Calculations with revPBE+D3(BJ) in Quantum ESPRESSO supply the band gaps of the 11 crystals that contain zinc gathered in the following table. The crystal structures had been relaxed with PBE before these calculations. Unlike the other columns, the mean atomic mass comes from the formula, not from the calculations. Band gaps from revPBE+D3(BJ) usually come out smaller than measured values.

```
crystal      structure  mean atomic mass (u)  band gap (eV)
Ca3ZnF8           Cmmm                 28.13           5.33
MgZnO2           P-6m2                 30.42           1.44
MgZnO2            Cmmm                 30.42           2.19
KNaZn2F6         Fm-3m                 30.68           3.69
Zn2SeS            P3m1                 60.45           1.52
MgZnSe2           Cmmm                 61.91           1.89
ZnCd3S4             Cm                 66.36           1.34
ZnSe          wurtzite                 72.18           1.33
Zn4CdSe4S          R3m                 72.19           0.85
ZnCd3Se4            Cm                 89.81           0.71
Mg2Zn2HgTe5        R3m                101.80           0.58
```

With 5.33 eV, Ca3ZnF8 has the largest band gap in the table, and Mg2Zn2HgTe5 has the smallest, at 0.58 eV. Crystals with a higher mean atomic mass mostly have a smaller band gap.

An exception appears with MgZnSe2 and MgZnO2 (P-6m2). Although MgZnSe2 has the higher mean atomic mass (61.91 u against 30.42 u), its band gap of 1.89 eV is larger than the 1.44 eV of MgZnO2 (P-6m2). Splitting the table, the 3 crystals that contain cadmium average 0.97 eV in band gap, and the rest 2.25 eV.